## Crystals of space group Cmmm that contain hydrogen, calculated lattice parameter b, density and lattice parameter a

For 6 crystals of space group Cmmm that contain hydrogen, the lattice parameter b, density and lattice parameter a were calculated at the PBEsol level in the unnamed code. The results are tabulated below. Unlike the other columns, the mean atomic mass came directly from the composition.

```json
[
  {"crystal": "Mg2NiH4", "b (Å)": 6.36, "density (g/cm³)": 2.927, "mean atomic mass (u)": 15.90, "a (Å)": 6.1258},
  {"crystal": "Zn2NiH4", "b (Å)": 6.41, "density (g/cm³)": 5.910, "mean atomic mass (u)": 27.64, "a (Å)": 5.3578},
  {"crystal": "Cd2NiH4", "b (Å)": 6.87, "density (g/cm³)": 6.903, "mean atomic mass (u)": 41.08, "a (Å)": 5.8989},
  {"crystal": "Ca2NiH4", "b (Å)": 7.00, "density (g/cm³)": 2.837, "mean atomic mass (u)": 20.41, "a (Å)": 6.8480},
  {"crystal": "RbKAl2H8", "b (Å)": 7.14, "density (g/cm³)": 2.180, "mean atomic mass (u)": 15.55, "a (Å)": 7.1051},
  {"crystal": "VAsH", "b (Å)": 8.87, "density (g/cm³)": 5.908, "mean atomic mass (u)": 42.29, "a (Å)": 5.1918}
]
```

The lattice parameter a was largest for RbKAl2H8 (7.1051 Å) and smallest for VAsH (5.1918 Å). Crystals with a larger lattice parameter a generally had a lower mean atomic mass. Cd2NiH4 and Zn2NiH4 went against this trend. Cd2NiH4 had the larger lattice parameter a of the two (5.8989 Å against 5.3578 Å), yet its mean atomic mass was higher: 41.08 u against 27.64 u.